# Computed mean nearest-neighbour distance, minimum direct gap and surface energy of films with (010) faces that contain nitrogen

VASP was used to compute the mean nearest-neighbour distance, minimum direct gap and surface energy of 18 films with (010) faces that contain nitrogen with PBEsol. The table collects the results.

| crystal | crystal structure | film | mean nearest-neighbour distance (Å) | minimum direct gap (eV) | surface energy (J/m²) |
|---|---|---|---|---|---|
| GaInN2(010) | Cm | 10.1 Å | 1.9587 | 0.9 | 1.572 |
| Al2AsN(010) | Cm | 5.4 Å | 1.9806 | 1.2 | 0.707 |
| YSc2AlN4(010) | Cm | 6.3 Å | 1.9664 | 1.7 | 2.344 |
| Sr2ZrHfN4(010) | C2/m | 8.3 Å | 2.2374 | 0.4 | 1.724 |
| YSc3InN5(010) | Imm2 | 6.9 Å | 2.2266 | 0.8 | 1.141 |
| Sc2GaN3(010) | Immm | 4.5 Å | 2.1195 | 1.4 | 0.990 |
| Ti2N2O(010) | Cmc2_1 | 12.0 Å | 1.8198 | 2.0 | 1.422 |
| Al2GaN3(010) | Imm2 | 4.7 Å | 1.8337 | 2.1 | 2.516 |
| SiGeN2O(010) | Cm | 7.5 Å | 1.6900 | 1.7 | 1.986 |
| ScAlN2(010) | Pmmn | 10.9 Å | 2.0787 | 1.0 | 1.170 |
| In4N3Cl3(010) | Cm | 7.6 Å | 2.2056 | 0.2 | 0.313 |
| Sc4InN5(010) | Immm | 9.0 Å | 2.2001 | 0.7 | 1.208 |
| Al2In2AsN3(010) | Cm | 7.0 Å | 1.9865 | 0.9 | 0.893 |
| ZnGeN2(010) | Pna2_1 | 9.6 Å | 1.8623 | 1.7 | 1.801 |
| Al2In3As4N(010) | R3m | 4.0 Å | 2.3425 | 1.6 | 0.451 |
| AlGa2N3(010) | Imm2 | 4.7 Å | 1.8544 | 1.8 | 2.054 |
| AlIn2N3(010) | Imm2 | 5.1 Å | 1.9646 | 0.6 | 1.737 |
| NbNO(010) | P2_1/c | 10.0 Å | 1.9656 | 0.8 | 2.933 |

- Crystals with a higher surface energy mostly have a smaller mean nearest-neighbour distance. The rule is not strict, though.
- YSc2AlN4(010) and Ti2N2O(010) go against the trend. The surface energy is 2.344 J/m² for YSc2AlN4(010) and 1.422 J/m² for Ti2N2O(010). But the mean nearest-neighbour distance is 1.9664 Å for YSc2AlN4(010) and 1.8198 Å for Ti2N2O(010), so it is larger for YSc2AlN4(010).
- The mean nearest-neighbour distance ranges from 1.6900 Å for SiGeN2O(010) up to 2.3425 Å for Al2In3As4N(010).